We calculated the density of states near the Fermi level, volume per atom and formation energy of 12 crystals of space group P-3m1 that contain carbon with PBEsol, using GPAW 26.7.0. The results are shown in the table below. We should keep in mind that the mean atomic mass is not a calculated result. It is simply read off from the formula.

| crystal | mean atomic mass (u) | DOS within 0.2 eV of the Fermi level (states/eV per atom) | volume per atom (Å³) | formation energy (eV/atom) |
|---|---|---|---|---|
| CuAgB2C2 | 36 | 0.172 | 9.7 | 0.31 |
| InAgB2C2 | 45 | 0.186 | 11.0 | 0.38 |
| Zr2VC3 | 45 | 0.406 | 11.3 | -0.71 |
| Nb4BCO2 | 53 | 0.337 | 11.4 | -1.25 |
| ZrNb2C3 | 52 | 0.313 | 11.5 | -0.77 |
| HfMoC2 | 75 | 0.412 | 11.7 | -0.12 |
| Ta5VC4 | 100 | 0.645 | 12.6 | -0.34 |
| Al2W4CN | 102 | 0.755 | 12.8 | -0.04 |
| TiAlMoC | 46 | 0.309 | 13.3 | -0.51 |
| Nb4BCS2 | 57 | 0.410 | 13.5 | -0.97 |
| Hf5VC4 | 99 | 0.320 | 14.2 | -0.63 |
| Nb4BTe2C | 81 | 0.517 | 16.1 | -0.52 |

The volume per atom spans a range from 9.7 Å³ for CuAgB2C2 up to 16.1 Å³ for Nb4BTe2C. These are the smallest and largest values in the table. There is a tendency in the table: where the volume per atom is larger, the mean atomic mass is usually higher as well. It is a tendency, not a strict law, so some crystals may not follow it. We can see an exception when we compare TiAlMoC with HfMoC2. TiAlMoC has the larger volume per atom (13.3 Å³ against 11.7 Å³), and yet its mean atomic mass of 46 u is lower than the 75 u of HfMoC2. We should add that whether every one of these crystals can be made is not something these calculations reveal. Some of them are only on paper.